For this table we took 7 crystals that contain magnesium and ran rVV10 calculations in VASP 6.6.1 to get their effective hole mass and band gap. The structures we used had already been relaxed with PBEsol, a different method from the one used here. Unlike the other columns, the mean atomic mass needed no calculation, since the formula fixed it.

| crystal | mean atomic mass (u) | hole mass (mₑ) | band gap (eV) |
|---|---|---|---|
| Mg2SiGeN4 (Pc) | 26 | 1.6 | 3.37 |
| MgZnSe2 (P6_3mc) | 62 | 0.3 | 1.46 |
| MgSc2O4 (spinel) | 25 | 1.1 | 3.87 |
| MgSc2Se4 (spinel) | 61 | 0.4 | 1.01 |
| MgSc2S4 (spinel) | 35 | 0.6 | 1.52 |
| K2MgCl2F2 (I4/mmm) | 30 | 1.7 | 4.63 |
| Mg4Si2GeSnN8 (P1) | 29 | 1.7 | 2.70 |

In the series MgSc2O4 1.1 mₑ, MgSc2S4 0.6 mₑ, MgSc2Se4 0.4 mₑ, where only one element changed down a group, the effective hole mass went down each time. As a tendency rather than a strict rule, the crystals with the larger effective hole masses also had the larger band gaps. Mg4Si2GeSnN8 and MgSc2O4 were among the cases that broke the trend. With 1.7 mₑ, Mg4Si2GeSnN8 had an effective hole mass that was larger than the 1.1 mₑ of MgSc2O4, and still its band gap of 2.70 eV was smaller than the 3.87 eV of MgSc2O4. We grouped together the 3 crystals that contain scandium. Their effective hole mass averaged 0.7 mₑ, while the other crystals averaged 1.3 mₑ.